The table below lists the c-axis lattice thermal conductivity at 300 K and volume per atom of 7 crystals of space group I-4, which I calculated with PET-MAD-S 1.6 in UPET. The mean atomic mass in the table is not a result of the calculations but follows directly from the chemical formula.

```json
[
  {"crystal": "LiGeBO4", "c-axis lattice thermal conductivity at 300 K (W/(m K))": 20, "volume per atom (Å³)": 9.98, "mean atomic mass (u)": 22.05},
  {"crystal": "Zr2SiGeO8", "c-axis lattice thermal conductivity at 300 K (W/(m K))": 7, "volume per atom (Å³)": 10.16, "mean atomic mass (u)": 34.26},
  {"crystal": "Al4GaP5", "c-axis lattice thermal conductivity at 300 K (W/(m K))": 39, "volume per atom (Å³)": 20.47, "mean atomic mass (u)": 33.25},
  {"crystal": "BeSO4", "c-axis lattice thermal conductivity at 300 K (W/(m K))": 15, "volume per atom (Å³)": 11.65, "mean atomic mass (u)": 17.51},
  {"crystal": "Al4GaSb5", "c-axis lattice thermal conductivity at 300 K (W/(m K))": 31, "volume per atom (Å³)": 29.43, "mean atomic mass (u)": 78.65},
  {"crystal": "ScAl2InN4", "c-axis lattice thermal conductivity at 300 K (W/(m K))": 32, "volume per atom (Å³)": 12.54, "mean atomic mass (u)": 33.72},
  {"crystal": "In2CuAgTe4", "c-axis lattice thermal conductivity at 300 K (W/(m K))": 3, "volume per atom (Å³)": 32.13, "mean atomic mass (u)": 113.93}
]
```

In this set, the volume per atom is largest for In2CuAgTe4 and smallest for LiGeBO4. Crystals with a higher mean atomic mass tend to have a larger volume per atom as well, although the trend is not without exceptions. The tendency does not hold for Zr2SiGeO8 and Al4GaP5. The mean atomic mass of Zr2SiGeO8 is higher (34.26 u, against 33.25 u for Al4GaP5). Its volume per atom is smaller (10.16 Å³, against 20.47 Å³). Separating the 3 crystals that contain oxygen from the rest gives mean volumes per atom of 10.60 Å³ and 23.64 Å³, respectively.